## Surface energy, density of states near the Fermi level and work function of films with (110) faces

This table gathers calculated surface energy, density of states near the Fermi level and work function for 11 films with (110) faces. The calculations were done in CP2K with PBE.

\begin{tabular}{lrrrrr}
\hline
crystal & crystal structure & film & surface energy (J/m²) & DOS within 0.2 eV of the Fermi level (states/eV per atom) & work function (eV) \\
\hline
SrMg(110) & CsCl type & 11.8 Å & 0.49 & 1.0 & 2.68 \\
Al2AgPd(110) & Heusler & 8.9 Å & 0.83 & 0.3 & 4.56 \\
LaIr2As2(110) & P4/nmm & 4.3 Å & 0.88 & 0.4 & 3.40 \\
Nb4PBr(110) & P4mm & 9.5 Å & 1.04 & 0.7 & 4.35 \\
PdPtSi(110) & half-Heusler & 8.1 Å & 1.29 & 0.5 & 5.00 \\
VAl(110) & P4/mmm & 15.1 Å & 1.83 & 0.7 & 4.39 \\
CoMoSi(110) & half-Heusler & 5.9 Å & 2.02 & 0.6 & 4.43 \\
VWSi4(110) & C2/m & 8.9 Å & 2.26 & 0.6 & 5.04 \\
TaW(110) & CsCl type & 11.5 Å & 2.93 & 0.8 & 4.90 \\
W(110) & bcc & 9.0 Å & 3.34 & 0.8 & 4.81 \\
TiC(110) & rock salt & 4.6 Å & 3.69 & 0.5 & 4.05 \\
\hline
\end{tabular}

We see no clear link between the surface energy and the density of states near the Fermi level among these crystals. The density of states near the Fermi level spans from 0.3 states/eV per atom for Al2AgPd(110) to 1.0 states/eV per atom for SrMg(110).